Table of Young's modulus and mean nearest-neighbour distance for crystals that contain germanium

Here we look at 12 crystals that contain germanium. The table shows their Young's modulus and mean nearest-neighbour distance. We calculated these values with SevenNet-0, using SevenNet.

| crystal | Young's modulus (GPa) | mean nearest-neighbour distance (Å) |
|---|---|---|
| Ge9Pb (R3m) | 25.9 | 2.5156 |
| NiGeAs (half-Heusler) | 46.1 | 2.5180 |
| Co3PtSiGe (Pm) | 96.7 | 2.3482 |
| ZrHfTiGeO8 (P2) | 108.1 | 1.9415 |
| Li2Al2SiGe3O12 (P1) | 141.7 | 1.7635 |
| Ta2NbGe6 (C222) | 154.4 | 2.6836 |
| Co3IrSi3Ge (Pm) | 166.6 | 2.3321 |
| MgGeO3 (R-3) | 215.7 | 1.9193 |
| TiRuGe2O8 (Imm2) | 233.2 | 1.9175 |
| SiGeSn2O8 (C2/m) | 277.5 | 1.8835 |
| SiGe2SnO8 (P-1) | 299.1 | 1.8623 |
| Si2GeSnO8 (Amm2) | 321.6 | 1.8373 |

The Young's modulus is highest for Si2GeSnO8. Its value is 321.6 GPa. The Young's modulus is lowest for Ge9Pb. Its value is 25.9 GPa. Now compare the mean nearest-neighbour distance with the Young's modulus. Crystals with a larger mean nearest-neighbour distance mostly have a lower Young's modulus. This is a tendency, not a strict rule. Be careful with this trend. For TiRuGe2O8, the mean nearest-neighbour distance is 1.9175 Å and the Young's modulus is 233.2 GPa. For Li2Al2SiGe3O12, the mean nearest-neighbour distance is 1.7635 Å and the Young's modulus is 141.7 GPa. Here the larger mean nearest-neighbour distance comes with a Young's modulus that is higher. The same kind of exception appears with Ta2NbGe6 and Co3PtSiGe. With 2.6836 Å, Ta2NbGe6 has the larger mean nearest-neighbour distance of the two, since Co3PtSiGe has 2.3482 Å. Its Young's modulus, however, is higher. It is 154.4 GPa for Ta2NbGe6 and 96.7 GPa for Co3PtSiGe. The mean nearest-neighbour distance hardly differs between ZrHfTiGeO8 (1.9415 Å) and TiRuGe2O8 (1.9175 Å). The Young's modulus differs clearly: 108.1 GPa for ZrHfTiGeO8, 233.2 GPa for TiRuGe2O8. Now split the table into two groups. 3 crystals contain tin. Their mean Young's modulus is 299.4 GPa. The remaining crystals have a mean Young's modulus of 132.0 GPa.